Calculations with optB88-vdW, performed in CP2K, provide the formation energy and mean nearest-neighbour distance of the 11 crystals that contain hafnium gathered in the following table. Note that the mean atomic mass is determined by the composition, not by the calculations.

| crystal | structure | formation energy (eV/atom) | mean nearest-neighbour distance (Å) | mean atomic mass (u) |
|---|---|---|---|---|
| HfSiC2 | R3m | -0.16 | 1.970 | 57.65 |
| HfTiNbN3 | P3m1 | -1.80 | 2.179 | 60.21 |
| Zr3HfC4 | Cmmm | -1.07 | 2.335 | 62.53 |
| HfTiC2 | P4/mmm | -1.04 | 2.249 | 62.59 |
| Zr3HfC2N2 | Cmmm | -1.62 | 2.300 | 63.02 |
| Hf2SnS6 | C2/m | -1.38 | 2.542 | 74.23 |
| HfTa2CN2 | P3m1 | -1.32 | 2.213 | 96.74 |
| Hf2TiSe6 | C2/m | -1.36 | 2.627 | 97.63 |
| HfPtSe2S2 | Pm | -1.01 | 2.500 | 99.27 |
| Hf2CS | P6_3/mmc | -1.58 | 2.385 | 100.26 |
| Hf2Rh | I4/mcm | -0.60 | 2.776 | 153.30 |

The mean nearest-neighbour distance ranges from 1.970 Å for HfSiC2 to 2.776 Å for Hf2Rh. A larger mean nearest-neighbour distance generally goes along with a higher mean atomic mass in this set. An example of an exception is provided by Zr3HfC4 and HfTa2CN2. The mean nearest-neighbour distance is larger for Zr3HfC4 (2.335 Å) than for HfTa2CN2 (2.213 Å), but the mean atomic mass is lower for Zr3HfC4, at 62.53 u against 96.74 u. Another exception is found in Hf2SnS6 and Hf2CS. Here Hf2SnS6 has the larger mean nearest-neighbour distance, 2.542 Å against 2.385 Å for Hf2CS, while its mean atomic mass of 74.23 u is lower than that of Hf2CS, which is 100.26 u.